For 7 crystals that contain nitrogen, the table gives Debye temperature, bulk modulus and band gap. Everything in it was computed with rSCAN in VASP. The mean atomic mass isn't a calculated result. It follows directly from the formula.

| crystal | elastic Debye temperature (K) | mean atomic mass (u) | bulk modulus (GPa) | band gap (eV) |
|---|---|---|---|---|
| HfNF (half-Heusler) | 452.8 | 70.5 | 238 | 4.4 |
| HfN (rock salt) | 515.9 | 96.2 | 294 | 0.0 |
| ZrN (rock salt) | 679.3 | 52.6 | 266 | 0.0 |
| YScN2 (P4/mmm) | 742.0 | 40.5 | 189 | 0.4 |
| VN (rock salt) | 858.3 | 32.5 | 343 | 0.0 |
| TiN (rock salt) | 948.2 | 30.9 | 312 | 0.0 |
| AlN (wurtzite) | 969.9 | 20.5 | 214 | 5.0 |

VN has the highest bulk modulus in the table (343 GPa), and YScN2 has the lowest bulk modulus (189 GPa). There is a general tendency for the bulk modulus to be lower where the band gap is larger, with some exceptions. HfNF doesn't fit that tendency. Its band gap is larger than that of YScN2 (4.4 eV against 0.4 eV), yet its bulk modulus is higher (238 GPa against 189 GPa). Going down the group in TiN 312 GPa, ZrN 266 GPa, HfN 294 GPa, the bulk modulus doesn't follow one direction all the way.